This data set holds 6 crystals with the half-Heusler structure that contain tellurium with their minimum optical phonon frequency, lattice parameter a and maximum zone-centre phonon frequency without LO shift, all calculated with PBEsol using VASP.

```
crystal  min. optical phonon at Γ (cm⁻¹)  a (Å)  max. phonon at Γ, no LO shift (cm⁻¹)
CeTeO                             -129.7   6.63                                186.58
CsKTe                               77.9   8.50                                 84.98
LiAgTe                             123.1   6.50                                208.02
HfRuTe                             160.9   6.22                                209.90
ZrRuTe                             183.5   6.25                                216.12
MnCoTe                             185.3   5.77                                252.16
```

Of all entries, MnCoTe had the highest minimum optical phonon frequency, at 185.3 cm⁻¹, and CeTeO the lowest, at -129.7 cm⁻¹. Where the minimum optical phonon frequency was higher, the maximum zone-centre phonon frequency without LO shift was mostly higher too. Not every pair followed it. CsKTe had a higher minimum optical phonon frequency than CeTeO (77.9 cm⁻¹ against -129.7 cm⁻¹), but a maximum zone-centre phonon frequency without LO shift of 84.98 cm⁻¹, which was lower than the 186.58 cm⁻¹ of CeTeO.

Imaginary phonon frequencies were listed in the table as negative numbers. Where one appeared, the structure was not stable in the form given.